## Worked example: the minimum direct gap and lattice parameter a of crystals of space group Pmn2_1 that contain oxygen

The following table gives calculated values for the minimum direct gap and lattice parameter a of 6 crystals of space group Pmn2_1 that contain oxygen. The calculations were carried out in VASP with PBE+D3(BJ).

\begin{tabular}{lrr}
\hline
crystal & minimum direct gap (eV) & a (Å) \\
\hline
AlHO2 & 6.0 & 2.844 \\
NbAsO4 & 2.6 & 3.933 \\
Bi2IClO2 & 2.1 & 3.886 \\
SnO & 1.9 & 3.351 \\
MgZnO2 & 1.8 & 3.286 \\
VAsO5 & 1.8 & 3.596 \\
\hline
\end{tabular}

Knowing the lattice parameter a of a crystal in this table does not allow a reliable guess at its minimum direct gap.